The density and volume per atom of 7 crystals of space group P-6m2 that contain nitrogen, calculated at the LDA level with VASP 6.6.1, are listed in the table. The mean atomic mass is not a calculated result but follows directly from the chemical formula.

```
crystal,mean atomic mass (u),density (g/cm³),volume per atom (Å³)
W4MoN5,90,15.09,9.917
HfTiCN,63,9.92,10.557
Zr3HfN4,64,9.19,11.480
NbCu2BrN2,55,7.26,12.502
YAlN2,36,4.42,13.528
MnBN2,23,3.21,12.118
Al4B4AsP3N4,23,2.74,14.228
```

As a general tendency, crystals whose mean atomic mass is higher also have a higher density. This tendency is not followed by Zr3HfN4 and HfTiCN. Although the mean atomic mass of Zr3HfN4 is higher (64 u against 63 u), its density of 9.19 g/cm³ is lower than the 9.92 g/cm³ of HfTiCN. Zr3HfN4 is found to be less dense than HfTiCN, although its atoms are heavier. This is explained by the larger volume per atom of Zr3HfN4, 11.480 Å³ against 10.557 Å³. The densities range from 2.74 g/cm³ for Al4B4AsP3N4 to 15.09 g/cm³ for W4MoN5.